Below are layer spacing and interlayer binding energy of 6 sheets that contain tellurium. The values come from LDA calculations run in SIESTA.

```
crystal                                form  layer spacing (Å)  binding energy of the two layers (J/m²)
CoTe2                  parallel, Te over Co             5.8109                                    0.636
WTeS                  turned 180°, S over W             6.4399                                    0.354
SnBiSbTe4     parallel, Te over a deeper Te            13.6385                                    0.351
MoTeS                  parallel, Te over Mo             6.4592                                    0.326
ScSbTe3    turned 180°, Te over a deeper Te            10.1037                                    0.268
ScBiTeSe2              parallel, Te over Se            10.3731                                    0.163
```

- The highest interlayer binding energy in the table belongs to CoTe2 (0.636 J/m²), the lowest to ScBiTeSe2 (0.163 J/m²).
- In most pairs of crystals, the one with the higher interlayer binding energy has the smaller layer spacing.
- Compare SnBiSbTe4 and ScSbTe3: interlayer binding energy is 0.351 J/m² and 0.268 J/m², layer spacing is 13.6385 Å and 10.1037 Å. So SnBiSbTe4 has the higher interlayer binding energy but the larger layer spacing.
- WTeS and SnBiSbTe4 have nearly the same interlayer binding energy (0.354 J/m², 0.351 J/m²) but clearly different layer spacing (6.4399 Å, 13.6385 Å).